## Calculated maximum shift of a host atom and outward shift of the neighbours of gallium vacancies in crystals that contain selenium

For 10 gallium vacancies in crystals that contain selenium, the maximum shift of a host atom and outward shift of the neighbours were obtained from PBE+D3(BJ) calculations in VASP and are collected in the following table.

```
crystal       crystal structure                                                                              defect  max. shift of a host atom (Å)  mean outward shift of neighbours (Å)
Ga4Se3S                    P3m1                                          Ga vacancy (site 3 of 4), cell of 31 atoms                          1.171                                 -0.60
Ga2In2Se3S                 P3m1                                          Ga vacancy (site 2 of 2), cell of 31 atoms                          1.146                                 -0.57
GaIn3TeSe3                 P3m1                                                        Ga vacancy, cell of 31 atoms                          1.014                                 -0.54
GaIn3Se4                   P3m1                                                        Ga vacancy, cell of 31 atoms                          1.171                                 -0.53
GaInSeS                   P-3m1                                                        Ga vacancy, cell of 31 atoms                          1.207                                 -0.51
Ga3InSe4                   P3m1  Ga vacancy (site 1 of 3), −1% biaxial strain in the (0001) plane, cell of 31 atoms                          0.823                                 -0.46
Ga8Se7S                      P1                                          Ga vacancy (site 1 of 8), cell of 31 atoms                          1.335                                 -0.30
Ga7InSe8                     Cm                                          Ga vacancy (site 4 of 7), cell of 31 atoms                          1.303                                 -0.29
Ga4TeSeS2                  P3m1                                          Ga vacancy (site 2 of 4), cell of 31 atoms                          0.428                                  0.03
Ga2In2TeSeS2               P31m                                          Ga vacancy (site 4 of 4), cell of 23 atoms                          0.632                                  0.15
```

The smallest outward shift of the neighbours is obtained for the Ga vacancy in Ga4Se3S, with -0.60 Å, and the largest for the Ga vacancy in Ga2In2TeSeS2, with 0.15 Å. The maximum shift of a host atom does not vary in any systematic way with the outward shift of the neighbours for these crystals. Averaged over the 3 crystals that contain tellurium, the outward shift of the neighbours is -0.12 Å. For the rest of the table, the average is -0.47 Å.